### Calculated values of transverse speed of sound, density, band gap and volume per atom, crystals of two elements

For 6 crystals of two elements, the transverse speed of sound, density, band gap and volume per atom were calculated with r2SCAN+D4 in VASP 6.6.1. The results are given below.

| crystal | structure | transverse speed of sound (km/s) | density (g/cm³) | band gap (eV) | volume per atom (Å³) |
|---|---|---|---|---|---|
| Cu2O | Pn-3m | 1.023 | 6.22 | 0.8 | 12.7 |
| BeTe | zinc blende | 2.920 | 5.06 | 2.3 | 22.4 |
| BeSe | zinc blende | 3.655 | 4.28 | 3.1 | 17.1 |
| MgTe | zinc blende | 1.893 | 3.78 | 3.2 | 33.3 |
| BeS | zinc blende | 5.423 | 2.38 | 3.6 | 14.3 |
| BeO | zinc blende | 7.393 | 3.05 | 7.8 | 6.8 |

Across the table, BeO is at the top end of the transverse speed of sound range with 7.393 km/s, and Cu2O is at the bottom end with 1.023 km/s. As a rule, the transverse speed of sound rises as the band gap rises, although individual crystals deviate. The tendency does not hold for MgTe and BeTe. Although MgTe has a larger band gap (3.2 eV against 2.3 eV), its transverse speed of sound is lower (1.893 km/s against 2.920 km/s).